Runs with PET-MAD-S 1.6 in UPET 0.3.1 give the mean nearest-neighbour distance and surface energy of 6 films that contain antimony shown below.

| crystal | crystal structure | film | mean nearest-neighbour distance (Å) | surface energy (J/m²) |
|---|---|---|---|---|
| CaZn2Sb2(10-11) | P-3m1 | 10.2 Å | 2.74 | 0.42 |
| GaIn2Sb3(010) | Imm2 | 13.5 Å | 2.73 | 0.48 |
| PtSb(11-20) | NiAs type | 10.6 Å | 2.69 | 0.82 |
| ZnSnSb2(110) | I-42d | 8.9 Å | 2.68 | 0.55 |
| Ga3SbAs2(100) | Imm2 | 8.2 Å | 2.48 | 0.60 |
| Al2SbP(11-20) | P3m1 | 6.1 Å | 2.41 | 0.62 |

Of all entries, CaZn2Sb2(10-11) has the largest mean nearest-neighbour distance, 2.74 Å, and Al2SbP(11-20) the smallest, 2.41 Å. Sorting by surface energy roughly reverses the order by mean nearest-neighbour distance: the higher the surface energy, the smaller the mean nearest-neighbour distance, on the whole. Exceptions exist, among them PtSb(11-20) and Ga3SbAs2(100). The surface energy of PtSb(11-20) is higher (0.82 J/m² versus 0.60 J/m²), while its mean nearest-neighbour distance is larger (2.69 Å versus 2.48 Å).